Volume per atom and formation energy: results for crystals of three elements

Calculations with PBEsol in the unnamed code gave volume per atom and formation energy for 6 crystals of three elements, as tabulated below. Mean atomic mass comes directly from the chemical formula, not from the calculations.

| crystal | structure | volume per atom (Å³) | formation energy (eV/atom) | mean atomic mass (u) |
|---|---|---|---|---|
| NiPd5Sn8 | P1 | 19.752 | -0.47 | 110.0 |
| Zn6SeS5 | P31m | 19.718 | -0.80 | 52.6 |
| CaTiS3 | I4/mcm | 19.443 | -1.59 | 36.8 |
| TiVS4 | I4_1md | 17.775 | -1.04 | 37.8 |
| AlInAu6 | P4/mmm | 17.212 | -0.17 | 165.5 |
| CdBiO3 | R3 | 14.348 | -1.06 | 73.9 |

No clear link between formation energy and volume per atom appears in these data. Averaged over the 3 crystals that contain sulfur, volume per atom is 18.979 Å³. Over the other crystals it is 17.104 Å³. Of all entries, NiPd5Sn8 shows the largest volume per atom and CdBiO3 the smallest: 19.752 Å³ against 14.348 Å³.